Crystals of space group P-43m and their calculated band gap, density and volume per atom

The band gap, density and volume per atom given here for 11 crystals of space group P-43m were obtained by calculation, with PBE+D3(BJ) as the method and SIESTA as the code. The mean atomic mass is taken from the chemical formula and does not depend on the calculations.

```
crystal	mean atomic mass (u)	band gap (eV)	density (g/cm³)	volume per atom (Å³)
Al4SbAs3	56.81	0.80	3.83	24.6
Al3GaP4	34.32	1.60	2.78	20.5
Hg4Te3Se	158.02	0.00	7.79	33.7
Mg3Ag2Te4	88.78	1.07	4.78	30.9
Al3BP4	26.96	1.08	2.48	18.1
Mg3Ag2S4	46.32	1.32	3.44	22.3
ZnCd3Se4	89.81	0.86	5.58	26.7
Al3InP4	39.96	1.73	3.05	21.7
Mg3Ag2Se4	67.17	0.95	4.36	25.6
Cd3HgTe4	131.03	0.51	6.36	34.2
Al4Sb3As	68.52	0.88	4.09	27.8
```

As a broad tendency, the crystals with a higher density are also the ones with a higher mean atomic mass, though not in every case. Not every pair fits the tendency. The density of Mg3Ag2Se4 (4.36 g/cm³) is higher than that of Al4Sb3As (4.09 g/cm³), but the mean atomic mass of Mg3Ag2Se4, 67.17 u, is lower than the 68.52 u found for Al4Sb3As. Although its atoms are heavier, Al4Sb3As is the less dense of the two because they take up more room, with a volume per atom of 27.8 Å³ against 25.6 Å³ for Mg3Ag2Se4. Since density is the mean atomic mass divided by the volume per atom, the larger volume accounts for the difference. The 3 crystals that contain tellurium have a mean density of 6.31 g/cm³, while the remaining crystals average 3.70 g/cm³.